Table of density of states near the Fermi level and lattice parameter a for crystals of space group I4mm that contain ruthenium

For 8 crystals of space group I4mm that contain ruthenium, the density of states near the Fermi level and lattice parameter a were calculated with PBE, using SIESTA, and are collected in the table below.

```
crystal,DOS within 0.2 eV of the Fermi level (states/eV per atom),a (Å)
LaRuSi3,0.38,4.285
BaSrRuO4,0.53,3.957
CoPtRuSi6,0.40,3.846
CoIrRuSi6,0.43,3.823
CoPdRuSi6,0.41,3.801
AlCuRu,1.00,3.018
AlCuPtRu2,1.09,2.954
AlAgPtRu2,1.20,2.899
```

With 4.285 Å, the lattice parameter a of LaRuSi3 is the largest in the table. The lattice parameter a of AlAgPtRu2, 2.899 Å, is the smallest. As a tendency, a higher density of states near the Fermi level goes with a smaller lattice parameter a. A few crystals may depart from it.

Not every pair follows the tendency. BaSrRuO4 has the higher density of states near the Fermi level (0.53 states/eV per atom, compared with 0.41 states/eV per atom for CoPdRuSi6), yet its lattice parameter a is larger (3.957 Å, compared with 3.801 Å). Among the crystals, 3 contain aluminium. Their mean lattice parameter a is 2.957 Å, while the other crystals have a mean of 3.942 Å.